### Ionisation energy, minimum direct gap and electron affinity for a set of films that contain cadmium

Below are the ionisation energy, minimum direct gap and electron affinity of 8 films that contain cadmium. All values were calculated with PBE, using VASP. The geometries come from an earlier relaxation with PBEsol.

| crystal | crystal structure | film | ionisation energy (eV) | minimum direct gap (eV) | electron affinity (eV) |
|---|---|---|---|---|---|
| Na2CdCl4(010) | Pbam | 5.9 Å | 7.0 | 4.1 | 2.942 |
| CdS(10-10) | wurtzite | 7.2 Å | 5.9 | 1.7 | 4.221 |
| ZnCdSe2(010) | Cm | 10.3 Å | 5.7 | 1.6 | 4.040 |
| Mg2ZnCdO4(11-20) | P3m1 | 5.0 Å | 5.6 | 1.8 | 3.762 |
| ZnCd2SeS2(010) | Imm2 | 6.1 Å | 5.5 | 1.7 | 3.817 |
| CdGeP2(110) | I-42d | 10.1 Å | 5.4 | 1.1 | 4.420 |
| CdHgTeS(11-20) | R3m | 8.7 Å | 5.3 | 0.9 | 4.397 |
| CdHgTeSe(11-20) | – | 9 Å, Se at the surface | 5.3 | 0.8 | 4.549 |

The minimum direct gap tends to fall as the electron affinity rises. An exception: CdS(10-10), with a larger electron affinity than ZnCdSe2(010) (4.221 eV against 4.040 eV), has a minimum direct gap of 1.7 eV, which is larger than the 1.6 eV of ZnCdSe2(010). Highest value of electron affinity: CdHgTeSe(11-20), 4.549 eV. Lowest value: Na2CdCl4(010), 2.942 eV.